**Formation energy, density, band gap and density of states near the Fermi level in a set of crystals that contain beryllium**

This table covers formation energy, density, band gap and density of states near the Fermi level for 14 crystals that contain beryllium. The numbers come from calculations. They were run in VASP with r2SCAN.

| crystal | structure | formation energy (eV/atom) | density (g/cm³) | band gap (eV) | DOS within 0.2 eV of the Fermi level (states/eV per atom) |
|---|---|---|---|---|---|
| BeHgF3 | cubic perovskite | -2.10 | 8.3 | 0.00 | 0.35 |
| BeReN2 | P6_3/mmc | -0.15 | 11.2 | 0.00 | 0.52 |
| BeAu | CsCl type | -0.11 | 13.4 | 0.00 | 0.22 |
| Be2CdGe2 | P4/nmm | 0.30 | 5.9 | 0.00 | 0.21 |
| BeTe | rock salt | 0.12 | 5.9 | 0.00 | 0.27 |
| VBeAg2Se4 | I-4 | -0.53 | 5.4 | 0.00 | 0.21 |
| BeCu3S4 | P-43m | -0.49 | 4.1 | 0.00 | 0.54 |
| HfBe2 | P6/mmm | -0.20 | 8.3 | 0.00 | 0.49 |
| BePt2Ge | Heusler | -0.27 | 14.4 | 0.00 | 0.45 |
| BeInAs | P6_3/mmc | -0.03 | 5.3 | 0.00 | 0.22 |
| Be4CdAu3 | R3 | -0.02 | 11.5 | 0.00 | 0.20 |
| Be3InBi2P | P-6m2 | 0.17 | 6.4 | 0.00 | 0.34 |
| BeAg2PbS4 | I-42m | -0.40 | 5.3 | 0.00 | 0.24 |
| Be3Ni | Cu3Au type | -0.26 | 4.2 | 0.00 | 0.30 |

The formation energy and the density show no clear relation in this table. The top value of the density belongs to BePt2Ge: 14.4 g/cm³. The bottom value belongs to BeCu3S4: 4.1 g/cm³.